Density, mean nearest-neighbour distance and band gap across crystals of space group P-3m1

Here are 15 crystals of space group P-3m1, each with its density, mean nearest-neighbour distance and band gap. The numbers come from calculations with r2SCAN+D3(BJ), run in GPAW 26.7.0.

| crystal | density (g/cm³) | mean nearest-neighbour distance (Å) | band gap (eV) |
|---|---|---|---|
| CaAl2C2 | 3.053 | 2.1749 | 1.16 |
| BaNa2S2 | 3.080 | 2.8813 | 3.51 |
| CaMg2As2 | 3.462 | 2.7136 | 1.65 |
| Zr2TiVS8 | 3.646 | 2.4817 | 0.00 |
| Al2TeSe | 3.863 | 2.5454 | 1.27 |
| Ga2TeSe | 5.238 | 2.4956 | 0.97 |
| Al2CdSnO6 | 5.481 | 1.9024 | 0.00 |
| ZrSnSe4 | 5.648 | 2.6975 | 0.64 |
| Sb4SeS | 6.105 | 2.8309 | 0.00 |
| SnTeSe | 6.278 | 2.8621 | 0.00 |
| ZrHf2TiSe8 | 6.399 | 2.6446 | 0.29 |
| TiTaSe4 | 6.909 | 2.5682 | 0.00 |
| Hf3TiSe8 | 6.909 | 2.6153 | 0.36 |
| Bi4SeS | 8.748 | 2.9643 | 0.00 |
| Pt2TeSe3 | 9.750 | 2.5629 | 0.00 |

The 10 crystals that contain selenium have a mean band gap of 0.35 eV. The others average 1.26 eV. As a rule, the density is lower where the band gap is larger. Compare Hf3TiSe8 with Zr2TiVS8. The band gap is 0.36 eV for Hf3TiSe8 and 0.00 eV for Zr2TiVS8. The density is 6.909 g/cm³ for Hf3TiSe8 and 3.646 g/cm³ for Zr2TiVS8. So Hf3TiSe8 has the larger band gap but the higher density. The tendency also breaks down for ZrHf2TiSe8 and Al2CdSnO6. With 0.29 eV, ZrHf2TiSe8 has a larger band gap than Al2CdSnO6, which has 0.00 eV. Even so, the density of ZrHf2TiSe8 is higher, at 6.399 g/cm³ versus 5.481 g/cm³.